**Table of effective hole mass and band gap for crystals of four elements**

Below are calculated values of effective hole mass and band gap for 6 crystals of four elements. The calculations used r2SCAN+SOC in VASP 6.6.1. All calculations start from structures that had been relaxed with r2SCAN. Unlike the other columns, the mean atomic mass follows directly from the formula.

```
crystal,mean atomic mass (u),hole mass (mₑ),band gap (eV)
TaAlPb2O6 (P4/mmm),72,0.49,1.8
LiScRhSb (F-43m),69,0.33,1.0
LiYRhSb (F-43m),80,0.26,0.9
LiLuRhSb (F-43m),102,0.24,0.8
AlGaSbP (Cm),62,0.26,0.5
TiMnAlPt (F-43m),81,0.57,0.5
```

Knowing the band gap of a crystal in this table says little about its effective hole mass. Of all entries, TiMnAlPt shows the largest effective hole mass (0.57 mₑ). The smallest effective hole mass belongs to LiLuRhSb (0.24 mₑ). Split the table into the 3 crystals that contain lithium and the rest. The mean effective hole mass is 0.28 mₑ for the first group and 0.44 mₑ for the second.

Calculations of this kind do not show whether all of these crystals can be made. Some exist only on paper.